# Table of work function and density of states near the Fermi level for films that contain silicon

For 10 films that contain silicon, the work function and density of states near the Fermi level were calculated with r2SCAN+rVV10 using VASP 6.6.1, and the results are collected below. Crystal structures were taken from earlier PBE relaxations.

| crystal | crystal structure | film | work function (eV) | DOS within 0.2 eV of the Fermi level (states/eV per atom) |
|---|---|---|---|---|
| WSi2(100) | I4/mmm | 4.8 Å | 5.13 | 0.811 |
| TiIrSi2(010) | Pmc2_1 | 14.0 Å | 4.79 | 0.571 |
| MnNi2Si(110) | – | 8 Å, Mn at the surface | 4.74 | 0.586 |
| NiSi(001) | Pnma | 8.5 Å | 4.66 | 0.506 |
| TiNiSi2(100) | Pmn2_1 | 5.7 Å | 4.54 | 0.714 |
| TiNbSi4(110) | F222 | 6.3 Å | 4.26 | 0.571 |
| VSi2(0001) | P6_222 | 10.6 Å | 4.24 | 0.869 |
| Ti2SiC(100) | Pmn2_1 | 8.9 Å | 3.93 | 0.399 |
| TiVSi4(001) | P2/c | 4.1 Å | 3.90 | 0.638 |
| SrSi(001) | Cmcm | 6.1 Å | 3.11 | 1.053 |

- The density of states near the Fermi level is highest for SrSi(001), at 1.053 states/eV per atom, and lowest for Ti2SiC(100), at 0.399 states/eV per atom.
- Compared across the table, density of states near the Fermi level and work function follow no evident pattern.
- For the 5 crystals that contain titanium, the mean density of states near the Fermi level comes to 0.579 states/eV per atom. The other crystals average 0.765 states/eV per atom.